**Survey of films that contain silver: ionisation energy, electron affinity and minimum direct gap**

The table lists the ionisation energy, electron affinity and minimum direct gap of 11 films that contain silver, all calculated with r2SCAN in the unnamed code. The geometries are those obtained by relaxing each crystal with PBEsol.

```
crystal,crystal structure,film,ionisation energy (eV),electron affinity (eV),minimum direct gap (eV)
LiTa2AgTe6(010),C2/m,7.3 Å,5.04,4.87,0.2
InAgSe2(100),P4/nmm,7.9 Å,4.85,4.66,0.4
Ag2O(111),Pn-3m,13.6 Å,4.97,4.44,0.5
In2AgAuO4(11-20),P-6m2,4.9 Å,4.67,4.40,0.3
AlAgS2(11-20),P3m1,5.2 Å,5.63,4.34,1.6
In2CuAgS4(100),I-4,8.4 Å,5.18,4.18,1.0
AlGaAg2As2I2(100),C2,9.2 Å,5.04,4.17,1.1
Ag2Te(010),P2_1/c,4.4 Å,4.36,3.84,0.5
In2Ag3BiO6(010),C2/m,10.2 Å,5.18,3.34,2.0
CsAg3S2(100),C2/m,14.6 Å,4.04,3.24,0.8
Na2Ag3Cl5(010),C2/m,5.9 Å,5.56,2.98,2.6
```

Crystals with a higher ionisation energy mostly have a larger minimum direct gap as well. The tendency does not hold for LiTa2AgTe6(010) and CsAg3S2(100). The ionisation energy of LiTa2AgTe6(010) is higher (5.04 eV against 4.04 eV), but its minimum direct gap is smaller (0.2 eV against 0.8 eV). AlAgS2(11-20) has the highest ionisation energy in the table, 5.63 eV, and CsAg3S2(100) has the lowest, at 4.04 eV.